Computed mean nearest-neighbour distance and energy above the bulk of selected sheets that contain sulfur

For 12 sheets that contain sulfur, the table reports the mean nearest-neighbour distance and energy above the bulk, computed at the PET-OMat-S+D3(BJ) level in UPET 0.3.1.

| crystal | form | mean nearest-neighbour distance (Å) | energy above the bulk (J/m²) |
|---|---|---|---|
| TaReS4 | 2 layers | 2.406 | 0.55 |
| NbBiSe2S2 | 3 layers | 2.534 | 0.38 |
| InBi2SbS6 | 2 layers | 2.572 | 0.40 |
| WS2 | 4 layers | 2.408 | 0.55 |
| In4Te2SeS | 2 layers | 2.671 | 0.31 |
| Sb4Se3S3 | 2 layers | 2.740 | 0.34 |
| TiSn3SeS7 | 2 layers | 2.512 | 0.37 |
| Mo2Se3S | single layer | 2.464 | 0.54 |
| Ga2TeS | single layer | 2.481 | 0.30 |
| PtSnSe3S | single layer | 2.504 | 0.49 |
| W2MoS6 | 3 layers | 2.404 | 0.52 |
| SnSeS | 5 layers | 2.643 | 0.36 |

Of the crystals listed, Sb4Se3S3 has the largest mean nearest-neighbour distance (2.740 Å) and W2MoS6 the smallest (2.404 Å). In general, a higher energy above the bulk is accompanied by a smaller mean nearest-neighbour distance, with some exceptions.

One case that departs from this is InBi2SbS6, whose energy above the bulk of 0.40 J/m² exceeds the 0.30 J/m² of Ga2TeS, while its mean nearest-neighbour distance of 2.572 Å is larger than the 2.481 Å of Ga2TeS. A further exception concerns WS2 and W2MoS6. WS2 has the higher energy above the bulk (0.55 J/m² against 0.52 J/m²), yet its mean nearest-neighbour distance is larger (2.408 Å against 2.404 Å).